## Computed values: mean nearest-neighbour distance, effective hole mass and formation energy of crystals that contain oxygen

In this example, VASP and SCAN+rVV10 were used to calculate the mean nearest-neighbour distance, effective hole mass and formation energy for 8 crystals that contain oxygen, and the results are collected in the table below.

| crystal | mean nearest-neighbour distance (Å) | hole mass (mₑ) | formation energy (eV/atom) |
|---|---|---|---|
| PdO2 (CdI2 type) | 2.008 | 3.1 | -0.599 |
| Ag2WO4 (spinel) | 1.981 | 2.4 | -1.383 |
| Al2CO (I-42d) | 1.918 | 1.3 | -1.489 |
| SrPbO2 (Pmc2_1) | 2.389 | 0.4 | -2.142 |
| ScTaSn2O6 (Fm-3m) | 2.160 | 0.4 | -2.466 |
| Mg2TiGeO6 (C2/m) | 1.940 | 1.0 | -2.797 |
| Ba4CaO5 (I4/m) | 2.559 | 1.0 | -2.919 |
| SiO2 (I-42d) | 1.610 | 3.7 | -3.096 |

Next, compare effective hole mass and mean nearest-neighbour distance. In this table, a larger effective hole mass usually goes along with a smaller mean nearest-neighbour distance. Looking closely, PdO2 and Al2CO do not fit the pattern. The effective hole mass is 3.1 mₑ for PdO2 and 1.3 mₑ for Al2CO, while the mean nearest-neighbour distance is 2.008 Å for PdO2 and 1.918 Å for Al2CO, so the mean nearest-neighbour distance of PdO2 is larger.